**Computed work function and density of states near the Fermi level across films that contain scandium**

The table below lists the work function and density of states near the Fermi level of 10 films that contain scandium. I calculate all values with PBEsol in SIESTA. Before these calculations, PBE serves to relax the crystal structures.

```
crystal           crystal structure                     film  work function (eV)  DOS within 0.2 eV of the Fermi level (states/eV per atom)
ScSe(110)                         –  12 Å, Se at the surface                 3.0                                                        0.6
ScTaC2(11-20)                  R-3m                    4.8 Å                 3.6                                                        0.5
ScNbInC(10-10)               P6_3mc                    8.4 Å                 2.9                                                        0.8
ScRu(110)                 CsCl type                    4.5 Å                 3.6                                                        1.7
Y3Sc5In2N10(100)                  –   8 Å, In at the surface                 4.3                                                        0.2
ScBN2(001)                     C2/m                    9.8 Å                 4.4                                                        0.1
Sc3Se2S(110)                      –   12 Å, S at the surface                 2.8                                                        0.6
LuScSb2(001)                      –  12 Å, Lu at the surface                 4.1                                                        0.2
Sc4GaIn(11-20)                P-6m2                    9.9 Å                 3.3                                                        1.2
ScSb(001)                 rock salt                   11.8 Å                 4.2                                                        0.2
```

As a rule, though not a strict one, a crystal with a higher density of states near the Fermi level has a smaller work function. ScRu(110) and Sc3Se2S(110) go against this: ScRu(110) has the higher density of states near the Fermi level (1.7 states/eV per atom against 0.6 states/eV per atom), yet its work function is larger, 3.6 eV against 2.8 eV. The work function ranges from 2.8 eV for Sc3Se2S(110) up to 4.4 eV for ScBN2(001).